Results for crystals of the WC type: basal-plane Drude plasma energy, maximum zone-centre phonon frequency without LO shift, lattice parameter c and minimum optical phonon frequency

The table lists basal-plane Drude plasma energy, maximum zone-centre phonon frequency without LO shift, lattice parameter c and minimum optical phonon frequency for 8 crystals of the WC type, calculated with PBE in Quantum ESPRESSO.

| crystal | basal-plane Drude plasma energy (eV) | max. phonon at Γ, no LO shift (cm⁻¹) | c (Å) | min. optical phonon at Γ (cm⁻¹) |
|---|---|---|---|---|
| MoC | 4.31 | 590.6 | 2.826 | 521 |
| WC | 3.15 | 607.0 | 2.847 | 570 |
| MoN | 7.12 | 481.0 | 2.848 | 480 |
| NbC | 5.52 | 483.8 | 2.877 | 481 |
| NbN | 1.62 | 520.4 | 2.881 | 505 |
| MoP | 5.10 | 399.0 | 3.195 | 393 |
| MoSb | 4.07 | 242.7 | 3.606 | 228 |
| ZrHf | 3.84 | 125.6 | 5.124 | 85 |

Knowing the maximum zone-centre phonon frequency without LO shift of a crystal in this table tells little about its basal-plane Drude plasma energy. No crystal here exceeds the basal-plane Drude plasma energy of MoN, which is 7.12 eV, and none falls below that of NbN, which is 1.62 eV. The 4 crystals that contain molybdenum have a mean basal-plane Drude plasma energy of 5.15 eV. The others average 3.53 eV.